# Minimum optical phonon frequency and entropy at 298 K of crystals of space group Immm

For this exercise I calculated the minimum optical phonon frequency and entropy at 298 K of 14 crystals of space group Immm with PET-OMAD-S, running UPET 0.3.1, and collected the results in the table below. I did not calculate the mean atomic mass. It comes directly from the chemical formula.

| crystal | min. optical phonon at Γ (cm⁻¹) | mean atomic mass (u) | entropy at 298 K (J/(K·mol of atoms)) |
|---|---|---|---|
| VPd2 | 138.1 | 87.93 | 31.2 |
| Ca2AgPd2 | 64.2 | 80.17 | 40.2 |
| Ca5Se4S | 76.2 | 54.83 | 34.2 |
| ZrTi2C3 | 236.4 | 37.17 | 15.1 |
| Hf2TiC3 | 148.8 | 73.48 | 18.7 |
| Ca2MgPd2 | 91.2 | 63.46 | 37.0 |
| TiTa2C3 | 133.2 | 74.30 | 18.8 |
| NiW2B2 | 164.7 | 89.60 | 20.6 |
| ZrHf2C3 | 134.4 | 80.71 | 20.1 |
| VPt2 | 108.2 | 147.03 | 33.9 |
| CoW2B2 | 171.7 | 89.65 | 20.3 |
| TaPd2 | 116.0 | 131.26 | 36.1 |
| Ca2CuO3 | 162.5 | 31.95 | 21.7 |
| NbPd2 | 129.5 | 101.92 | 33.9 |

The entropy at 298 K ranges from 15.1 J/(K·mol of atoms) for ZrTi2C3 up to 40.2 J/(K·mol of atoms) for Ca2AgPd2. In most cases, the crystals whose entropy at 298 K is higher are those whose minimum optical phonon frequency is lower.

Not every pair fits. The minimum optical phonon frequency of Ca2CuO3 is higher than that of TiTa2C3 (162.5 cm⁻¹ against 133.2 cm⁻¹), although the entropy at 298 K of Ca2CuO3 is higher (21.7 J/(K·mol of atoms) against 18.8 J/(K·mol of atoms)). CoW2B2 and Hf2TiC3 do not follow the tendency either: CoW2B2 has the higher entropy at 298 K (20.3 J/(K·mol of atoms) against 18.7 J/(K·mol of atoms)), yet its minimum optical phonon frequency is higher (171.7 cm⁻¹ against 148.8 cm⁻¹). Moving one element down its group gives VPd2 31.2 J/(K·mol of atoms), NbPd2 33.9 J/(K·mol of atoms), TaPd2 36.1 J/(K·mol of atoms). The entropy at 298 K increases throughout. The 5 crystals that contain palladium have a mean entropy at 298 K of 35.7 J/(K·mol of atoms). For the others the mean is 22.6 J/(K·mol of atoms).